Computed distance to the site's neighbours and change in volume per atom of molybdenum-doped crystals

Each row holds one of 10 molybdenum-doped crystals. The columns give the distance to the site's neighbours and change in volume per atom, calculated with GFN1-xTB in tblite 0.8.0.

| crystal | crystal structure | defect | mean distance to neighbours (Å) | change in volume (%) |
|---|---|---|---|---|
| WSeS | P-6m2 | Mo-doped, cell of 24 atoms | 2.45 | 0.3 |
| TiN | rock salt | Mo-doped, cell of 32 atoms | 2.20 | -0.2 |
| Nb | bcc | Mo-doped, cell of 32 atoms | 2.85 | -0.7 |
| Ti5CN4 | I4/m | Mo-doped, cell of 30 atoms | 2.21 | -0.1 |
| Ti4CN | Cmmm | Mo-doped, cell of 24 atoms | 2.24 | 0.2 |
| W4Se7S | P3m1 | Mo-doped, cell of 36 atoms | 2.50 | 0.3 |
| Nb3S4 | P6_3/m | Mo-doped, cell of 28 atoms | 2.59 | 0.0 |
| W3SeS5 | Cm | Mo-doped, cell of 27 atoms | 2.46 | 0.2 |
| InAs | zinc blende | Mo-doped, cell of 32 atoms | 2.38 | -1.8 |
| VC | rock salt | Mo-doped, cell of 32 atoms | 2.12 | 0.2 |

Among these crystals, the distance to the site's neighbours is largest for Mo-doped Nb (2.85 Å). It is smallest for Mo-doped VC (2.12 Å). The change in volume per atom varies without a clear pattern when the crystals are compared by distance to the site's neighbours. The 3 crystals that contain carbon have a mean distance to the site's neighbours of 2.19 Å. The other crystals have a mean of 2.49 Å.